# Computed values of volume per atom, density of states near the Fermi level and density across crystals that contain titanium

For 8 crystals that contain titanium, the volume per atom, density of states near the Fermi level and density were calculated with r2SCAN using VASP 6.6.1. The results are collected in the following table. Mean atomic masses are included for reference. They follow from the formula and are not outputs of the calculations.

```
crystal      structure  volume per atom (Å³)  DOS within 0.2 eV of the Fermi level (states/eV per atom)  mean atomic mass (u)  density (g/cm³)
TiPtSi2           Pmmm                 14.14                                                        0.5                 74.78              8.8
TiTaSiGe          Pmmm                 15.72                                                        0.4                 82.38              8.7
TiTaSn2O6         Pmm2                 13.12                                                        0.3                 56.22              7.1
Hf2Ti2MoN5        Imm2                 10.49                                                        0.5                 61.87              9.8
TiMo3N4          P-6m2                  9.94                                                        0.4                 48.97              8.2
Ti2Ta2Nb2C3       C2/m                 13.70                                                        0.4                 75.50              9.2
TiVB2             Amm2                  9.76                                                        0.4                 30.11              5.1
Ti5Se3S             Cm                 17.77                                                        0.7                 56.48              5.3
```

There is a general tendency for the mean atomic mass to be higher in crystals with a larger volume per atom. The tendency does not hold for Ti5Se3S and Ti2Ta2Nb2C3: with 17.77 Å³ the volume per atom of Ti5Se3S is larger than the 13.70 Å³ of Ti2Ta2Nb2C3, while the mean atomic mass of Ti5Se3S, 56.48 u, is lower than that of Ti2Ta2Nb2C3, 75.50 u. The largest volume per atom in the table belongs to Ti5Se3S (17.77 Å³), the smallest to TiVB2 (9.76 Å³).